# The maximum zone-centre phonon frequency without LO shift and density of crystals that contain sulfur

Here we compare 20 crystals that contain sulfur by their maximum zone-centre phonon frequency without LO shift and density. The values are not measured but calculated, with PET-OMat-S in UPET. Note the difference in kind: the mean atomic mass comes from the formula, not from the calculations.

```
crystal      structure  mean atomic mass (u)  max. phonon at Γ, no LO shift (cm⁻¹)  density (g/cm³)
Pb5TeS4           I4/m                 129.2                                 198.1              7.4
Cu2PbS2         I4/mmm                  79.7                                 263.1              7.3
HgPb5S6          P-6m2                 119.1                                 242.3              6.2
VPdTe2S2          P2/m                  79.4                                 311.2              5.9
Sn5Se4S           R-3m                  94.1                                 198.7              5.7
LaLuTa2S8           Cm                  77.7                                 449.1              5.4
ZnCu2SnSe3S         Cm                  72.5                                 288.2              5.3
GeBiSbS4         I-4m2                  75.9                                 227.6              5.2
HfSn3S8          I-42m                  65.9                                 368.3              4.9
Ag3PS3             R3c                  64.4                                 415.0              4.8
RuSnS4            Cmmm                  58.0                                 385.9              4.6
CrCuS2             R3m                  44.9                                 395.3              4.5
ScAgS2             R3m                  54.2                                 353.4              4.3
SiGe2SnS5           Cm                  50.3                                 451.7              3.7
V2MnCuS7            C2                  40.4                                 416.1              3.3
Mg4Te2SeS        P-42m                  57.9                                 294.2              3.3
Al3AsS3            R3m                  36.0                                 291.1              2.8
Sc2BeP2S         P-6m2                  32.2                                 909.2              2.5
KLiS2             P3m1                  27.5                                 454.7              1.9
KNaH2S2             Pm                  21.4                                2576.9              1.6
```

There is a tendency for maximum zone-centre phonon frequency without LO shift and mean atomic mass to run in opposite directions: a higher maximum zone-centre phonon frequency without LO shift generally comes with a lower mean atomic mass. Not every pair fits, however. For LaLuTa2S8 and Al3AsS3 the maximum zone-centre phonon frequency without LO shift is 449.1 cm⁻¹ and 291.1 cm⁻¹, and the mean atomic mass is 77.7 u and 36.0 u, so the higher maximum zone-centre phonon frequency without LO shift here goes with the higher mean atomic mass. No crystal in the table exceeds KNaH2S2 in maximum zone-centre phonon frequency without LO shift, which reaches 2576.9 cm⁻¹ there, and none falls below Pb5TeS4, at 198.1 cm⁻¹.